**Minimum optical phonon frequency, density and formation energy for a set of crystals of space group I4/mcm that contain oxygen**

Each row holds one of 11 crystals of space group I4/mcm that contain oxygen, together with its minimum optical phonon frequency, density and formation energy. The values come from MACE-MPA-0 calculations run in MACE 0.3.16.

```
crystal     min. optical phonon at Γ (cm⁻¹)  density (g/cm³)  formation energy (eV/atom)
LuBiO3                               −307.6             9.16                     −1.8402
GaBiO3                               −177.5             9.06                     −1.5865
LaLuO3                               −208.0             8.24                     −3.6145
SrHfO3                                −78.8             7.48                     −3.5512
LaScO3                               −163.6             5.75                     −3.6354
YAlO3                                −179.7             5.27                     −3.4106
SrZrO3                                −92.1             5.22                     −3.3943
SrTiO3                               −125.8             4.98                     −3.2964
YScO3                                −245.3             4.77                     −3.4877
SrAl2Cu2O6                            −42.0             3.89                     −1.9314
MgTiO3                               −265.6             3.73                     −2.8469
```

Of all entries, SrAl2Cu2O6 has the highest minimum optical phonon frequency (−42.0 cm⁻¹) and LuBiO3 the lowest (−307.6 cm⁻¹). Knowing the minimum optical phonon frequency of a crystal here says little about its density. The 4 crystals that contain strontium have a mean minimum optical phonon frequency of −84.7 cm⁻¹. For the others, the mean is −221.0 cm⁻¹. Imaginary phonon frequencies are listed as negative numbers in this table. Any such entry shows that the structure is unstable as given.